### Table of Poisson's ratio, band gap, elastic constant C11 and Young's modulus for crystals that contain chlorine

Calculated Poisson's ratio, band gap, elastic constant C11 and Young's modulus are given here for 6 crystals that contain chlorine. The method is rev-vdW-DF2, and the program is Quantum ESPRESSO.

| crystal | Poisson's ratio | band gap (eV) | C11 (GPa) | Young's modulus (GPa) |
|---|---|---|---|---|
| AuCl (P4_2/ncm) | 0.3380 | 1.73 | 25.6 | 17 |
| HgCl (I4/mmm) | 0.3431 | 2.25 | 19.8 | 20 |
| CdCl2 (R-3m) | 0.2966 | 3.24 | 54.3 | 26 |
| SnCl4 (P-43m) | 0.2189 | 2.58 | 10.8 | 11 |
| PCl3 (P6_3) | 0.2781 | 3.79 | 12.2 | 10 |
| LaTeCl (P6_3mc) | 0.3272 | 2.15 | 60.9 | 44 |

- The Poisson's ratio is highest for HgCl (0.3431). It is lowest for SnCl4 (0.2189).
- The table shows a tendency. As the Poisson's ratio grows, the band gap mostly falls.
- Compare HgCl with AuCl. The Poisson's ratio of HgCl is higher: 0.3431 against 0.3380. The band gap of HgCl is larger: 2.25 eV against 1.73 eV.